### Band gaps across crystals of space group R-3m

For 7 crystals of space group R-3m, the table gives the band gaps as HSE06 calculations in VASP yield them. Before these calculations, the crystal structures had been relaxed with PBE. We derive the mean atomic mass from the formula rather than from the calculations.

| crystal | band gap (eV) | mean atomic mass (u) |
|---|---|---|
| Hg2SeS | 0.00 | 128 |
| CdPbS2 | 1.57 | 96 |
| Cs2O | 1.39 | 94 |
| RhAgO2 | 2.12 | 61 |
| LaCuO2 | 3.98 | 59 |
| NaInS2 | 2.78 | 50 |
| ScInN2 | 3.09 | 47 |

On the whole, the mean atomic mass falls as the band gap rises: where the band gap is larger, the mean atomic mass is mostly lower. Compare CdPbS2 with Cs2O: the band gap of CdPbS2, 1.57 eV, exceeds that of Cs2O, 1.39 eV, yet the mean atomic mass of CdPbS2, 96 u, is higher than the 94 u of Cs2O. A mean band gap of 1.45 eV characterizes the 3 crystals that contain sulfur, while the remaining crystals average 2.65 eV.